# Crystals of space group P-1: band gaps

For 7 crystals of space group P-1 the band gaps were computed with optB88-vdW, using CP2K 2026.2, and the results are listed below. The atomic positions and cell shapes were taken from a prior r2SCAN+D3(BJ) relaxation. The average atomic mass is just a consequence of the composition, so it is not an output of the calculations.

```json
[
  {"crystal": "H3C4S2NO", "band gap (eV)": 1.136, "mean atomic mass (u)": 13.2},
  {"crystal": "HgH4C3NF2", "band gap (eV)": 2.440, "mean atomic mass (u)": 26.6},
  {"crystal": "HgH4C3NCl2", "band gap (eV)": 2.753, "mean atomic mass (u)": 29.6},
  {"crystal": "Te2H3C4NO", "band gap (eV)": 0.000, "mean atomic mass (u)": 30.6},
  {"crystal": "H2C6S2I2O", "band gap (eV)": 0.000, "mean atomic mass (u)": 31.4},
  {"crystal": "HgH4C3Br2N", "band gap (eV)": 2.601, "mean atomic mass (u)": 37.7},
  {"crystal": "HgH4C3I2N", "band gap (eV)": 2.245, "mean atomic mass (u)": 46.2}
]
```

The mean atomic mass does not say much about the band gap here. The two do not follow any clear pattern.